Let me start with what is in the table: 13 point defects in crystals that contain aluminium and their change in volume per atom, maximum atomic spin moment and substitution energy, each value from a VASP calculation with PBEsol.

<table>
<tr><th>crystal</th><th>crystal structure</th><th>defect</th><th>change in volume (%)</th><th>max. spin moment of an atom (μB)</th><th>substitution energy (eV)</th></tr>
<tr><td>AlCuO2</td><td>P6_3/mmc</td><td>P-doped, cell of 32 atoms</td><td>4.8</td><td>0.25</td><td>7.583</td></tr>
<tr><td>GaAl3N4</td><td>P-43m</td><td>Pb-doped, cell of 32 atoms</td><td>4.2</td><td>0.13</td><td>6.284</td></tr>
<tr><td>BaAl2Si2O8</td><td>P-3</td><td>Ga-doped, cell of 39 atoms</td><td>1.7</td><td>0.36</td><td>6.141</td></tr>
<tr><td>AlN</td><td>zinc blende</td><td>C-doped, cell of 54 atoms</td><td>0.7</td><td>0.28</td><td>5.154</td></tr>
<tr><td>AlH6ClO4</td><td>C2/c</td><td>S-doped, cell of 48 atoms</td><td>-0.2</td><td>0.51</td><td>3.255</td></tr>
<tr><td>Al4GeO8</td><td>C2/m</td><td>Mg-doped, cell of 26 atoms</td><td>2.3</td><td>0.19</td><td>3.250</td></tr>
<tr><td>ZnAlGaS4</td><td>I-4</td><td>Bi-doped, cell of 35 atoms</td><td>4.6</td><td>0.27</td><td>3.154</td></tr>
<tr><td>AlCo</td><td>CsCl type</td><td>Ru-doped, cell of 32 atoms</td><td>1.1</td><td>1.41</td><td>2.674</td></tr>
<tr><td>TaAlO4</td><td>Cmmm</td><td>Si-doped, cell of 24 atoms</td><td>-1.8</td><td>0.30</td><td>1.375</td></tr>
<tr><td>Al2Fe6C</td><td>P4/mmm</td><td>Mo-doped, cell of 36 atoms</td><td>1.4</td><td>2.12</td><td>1.034</td></tr>
<tr><td>Al3CoCuIr</td><td>P4mm</td><td>Ga-doped, cell of 24 atoms</td><td>0.1</td><td>0.38</td><td>0.746</td></tr>
<tr><td>TaNbAlCo</td><td>F-43m</td><td>W-doped, cell of 32 atoms</td><td>-0.3</td><td>0.67</td><td>-0.080</td></tr>
<tr><td>AlCo2Ni</td><td>I4/mmm</td><td>Pt-doped, cell of 32 atoms</td><td>1.6</td><td>1.15</td><td>-0.313</td></tr>
</table>

As a rough rule in this table, a larger maximum atomic spin moment goes along with a lower substitution energy, with some exceptions. Not every pair fits. With 0.36 μB, Ga-doped BaAl2Si2O8 has a larger maximum atomic spin moment than Mg-doped Al4GeO8 (0.19 μB), and still its substitution energy of 6.141 eV is higher than that of Mg-doped Al4GeO8, 3.250 eV. A further pair goes against the trend. Comparing S-doped AlH6ClO4 with Si-doped TaAlO4, the maximum atomic spin moment is 0.51 μB against 0.30 μB, so S-doped AlH6ClO4 has the larger maximum atomic spin moment, while its substitution energy comes out higher: 3.255 eV against 1.375 eV. Of all the crystals here, Mo-doped Al2Fe6C gives the largest maximum atomic spin moment, 2.12 μB, and Pb-doped GaAl3N4 the smallest maximum atomic spin moment, 0.13 μB. Here we treat the defects as neutral, and the energies assume atoms are exchanged with the pure elements.